Results for crystals that contain germanium, net spin moment per atom, density of states near the Fermi level and degree of spin polarisation near the Fermi level

For 6 crystals that contain germanium, I calculated net spin moment per atom, density of states near the Fermi level and degree of spin polarisation near the Fermi level with AM05 in VASP, and the table collects them. All calculations start from structures already relaxed with PBEsol. Mean atomic masses are taken from the formulas rather than calculated.

| crystal | mean atomic mass (u) | net moment per atom (μB) | DOS within 0.2 eV of the Fermi level (states/eV per atom) | degree of spin polarisation (%) |
|---|---|---|---|---|
| Co3Ge2S2 (R-3m) | 55 | 0.0 | 0.686 | 3.1 |
| Co3SiGe (Cmcm) | 56 | 0.2 | 0.637 | 14.6 |
| Fe2Ge (P6_3/mmc) | 61 | 1.2 | 0.981 | 40.9 |
| ZrFe2Ge2 (I4/mmm) | 70 | 0.4 | 1.060 | 51.9 |
| Mn3Ge (P6_3/mmc) | 59 | 1.1 | 1.315 | 53.0 |
| Mn3Ge (Cu3Au type) | 59 | 1.3 | 1.139 | 61.2 |

By and large, the degree of spin polarisation near the Fermi level is higher for crystals whose density of states near the Fermi level is higher. An exception shows up with Co3Ge2S2, whose density of states near the Fermi level of 0.686 states/eV per atom is higher than that of Co3SiGe (0.637 states/eV per atom). Its degree of spin polarisation near the Fermi level, 3.1 %, is nonetheless lower than the 14.6 % of Co3SiGe. The highest density of states near the Fermi level in the table belongs to Mn3Ge (P6_3/mmc) at 1.315 states/eV per atom, and the lowest to Co3SiGe at 0.637 states/eV per atom.